**The minimum direct gaps of crystals that contain selenium**

For 9 crystals that contain selenium we list here the minimum direct gaps, which were obtained from calculations with HSEsol, carried out in VASP 6.6.1. It should be said that the structures were not relaxed in these calculations but had been relaxed beforehand with PBE+D3(BJ). Of the quantities in the table, only the mean atomic mass is not a calculated result, being given by the formula of each crystal.

```
crystal,minimum direct gap (eV),mean atomic mass (u)
Cu2WSe2S2 (Fmm2),2.079,76
WMoSe2S2 (P3m1),1.957,84
HfSeS (C2/m),1.313,97
Sn4Se3S5 (Cm),1.306,73
RuSe2 (Pa-3),1.245,86
TiPtSe2S2 (Pm),1.039,78
GeSn3Se8 (P-3m1),0.918,88
LaCuBi2Se5 (P3m1),0.594,113
Bi3SbTe4Se2 (Cm),0.532,142
```

The minimum direct gap broadly moves against the mean atomic mass, so that crystals whose mean atomic mass is higher tend to have a minimum direct gap that is smaller. The tendency does not hold everywhere. Compared with TiPtSe2S2, HfSeS has the higher mean atomic mass (97 u against 78 u) but a minimum direct gap that is larger, 1.313 eV against 1.039 eV.

The tendency is broken as well by WMoSe2S2 and Sn4Se3S5. Of the two, WMoSe2S2 has the higher mean atomic mass (84 u against 73 u), whereas its minimum direct gap is larger: 1.957 eV for WMoSe2S2 and 1.306 eV for Sn4Se3S5. The minimum direct gaps range from 0.532 eV for Bi3SbTe4Se2 up to 2.079 eV for Cu2WSe2S2. The calculations leave open whether all of the crystals considered can be made, and a number of them exist only on paper.